Log entry: effective electron mass, band gap and effective hole mass of crystals that contain gallium

Calculated values, PBEsol in GPAW: effective electron mass, band gap and effective hole mass for 12 crystals that contain gallium, one row per crystal. All geometries come from an earlier relaxation with r2SCAN. The mean atomic mass is not a result of the calculations. It follows from the formula.

```
crystal              electron mass (mₑ)  band gap (eV)  hole mass (mₑ)  mean atomic mass (u)
AlGaIn6Se8 (Amm2)                 0.423            0.3            0.40                  88.6
AlGaTe2 (I4/mcm)                  0.395            0.3            0.39                  88.0
AlGaIn4As3P3 (Cm)                 0.036            0.3            0.08                  72.8
Ga5As4P (Cm)                      0.043            0.7            0.11                  67.9
AlGa2As3 (Cc)                     0.060            0.9            0.15                  65.2
Al2Ga2SbAs2P (Aem2)               0.146            0.7            0.16                  62.0
Al2Ga2SbAs2P (Ama2)               0.146            0.7            0.17                  62.0
GaInN2 (P3m1)                     0.051            0.3            0.14                  53.1
YGa2InN4 (I-4)                    0.198            1.3            1.26                  49.9
ZnGa2S4 (I-4)                     0.217            2.3            0.45                  47.6
NbGaCl6 (R-3)                     0.701            1.1            1.43                  46.9
YAlGa2N4 (I-4)                    0.252            2.0            1.69                  38.9
```

The effective hole mass runs from 0.08 mₑ for AlGaIn4As3P3 up to 1.69 mₑ for YAlGa2N4. Where the effective hole mass is larger, the effective electron mass is usually larger too. The rule is not strict. Compare YGa2InN4 and AlGaTe2. The effective hole mass of YGa2InN4 is larger (1.26 mₑ against 0.39 mₑ), and still its effective electron mass is smaller (0.198 mₑ against 0.395 mₑ). There is one more case of this kind. Although the effective hole mass of YAlGa2N4 (1.69 mₑ) is larger than that of AlGaIn6Se8 (0.40 mₑ), the effective electron mass of YAlGa2N4 is smaller, 0.252 mₑ compared with 0.423 mₑ for AlGaIn6Se8. I split the table: the 5 crystals that contain arsenic average 0.13 mₑ in effective hole mass, the remaining ones 0.82 mₑ.